# Crystals with the cubic perovskite structure that contain oxygen: minimum optical phonon frequency, elastic constant C44 and Poisson's ratio

This table gives 7 crystals with the cubic perovskite structure that contain oxygen with their minimum optical phonon frequency, elastic constant C44 and Poisson's ratio, calculated in LAMMPS with rigid-ion Morse.

```
crystal,min. optical phonon at Γ (cm⁻¹),C44 (GPa),Poisson's ratio
BaTiO3,191.7,130.49,0.2716
SrTiO3,169.3,125.91,0.2605
BaZrO3,134.6,82.80,0.2578
CaTiO3,129.5,121.73,0.2533
SrSnO3,114.3,88.62,0.2504
CaSnO3,-37.9,81.21,0.2533
MgTiO3,-167.8,111.09,0.2509
```

Minimum optical phonon frequency spans from -167.8 cm⁻¹ for MgTiO3 to 191.7 cm⁻¹ for BaTiO3. Minimum optical phonon frequency tends to be higher where Poisson's ratio is higher. Compare CaSnO3 and SrSnO3. CaSnO3 has a higher Poisson's ratio (0.2533 vs 0.2504), but its minimum optical phonon frequency is lower: -37.9 cm⁻¹ vs 114.3 cm⁻¹. MgTiO3 -167.8 cm⁻¹, CaTiO3 129.5 cm⁻¹, SrTiO3 169.3 cm⁻¹, BaTiO3 191.7 cm⁻¹: going down the group, minimum optical phonon frequency increases each time. SrSnO3 and MgTiO3 differ little in Poisson's ratio, 0.2504 against 0.2509, yet clearly in minimum optical phonon frequency, 114.3 cm⁻¹ against -167.8 cm⁻¹. Imaginary frequencies are written as negative values here. Any such value means the structure is not stable in this form.